This table brings together 8 crystals that contain lithium and reports their mean nearest-neighbour distance, density of states near the Fermi level and density, which we compute with r2SCAN in VASP. The calculations play no part in the mean atomic mass, which the formula already gives.

```
crystal            mean atomic mass (u)  mean nearest-neighbour distance (Å)  DOS within 0.2 eV of the Fermi level (states/eV per atom)  density (g/cm³)
Li2HgBi (F-43m)                  105.86                                3.094                                                        0.6              7.7
Li2AgBi (F-43m)                   82.68                                2.936                                                        0.0              7.0
Li2GaPTe (P4/mmm)                 48.44                                2.575                                                        0.2              4.0
LiMoN2 (R-3m)                     32.73                                2.100                                                        0.5              5.6
Li3Ag (I4/mmm)                    32.17                                2.839                                                        0.3              3.2
LiMg (CsCl type)                  15.62                                2.956                                                        0.4              1.3
LiO (rock salt)                   11.47                                1.996                                                        1.2              2.4
LiMgH2 (P4/mmm)                    8.32                                2.030                                                        0.2              1.2
```

- A larger mean nearest-neighbour distance usually goes with a higher mean atomic mass, although the trend is not strict.
- LiMg and Li2GaPTe run against this trend: LiMg has the larger mean nearest-neighbour distance (2.956 Å against 2.575 Å), yet its mean atomic mass is lower, 15.62 u against 48.44 u.
- The mean nearest-neighbour distance hardly separates Li2AgBi from LiMg, at 2.936 Å and 2.956 Å, while the mean atomic mass does, at 82.68 u and 15.62 u.
- LiO has the smallest mean nearest-neighbour distance of the set and Li2HgBi the largest, with 1.996 Å and 3.094 Å.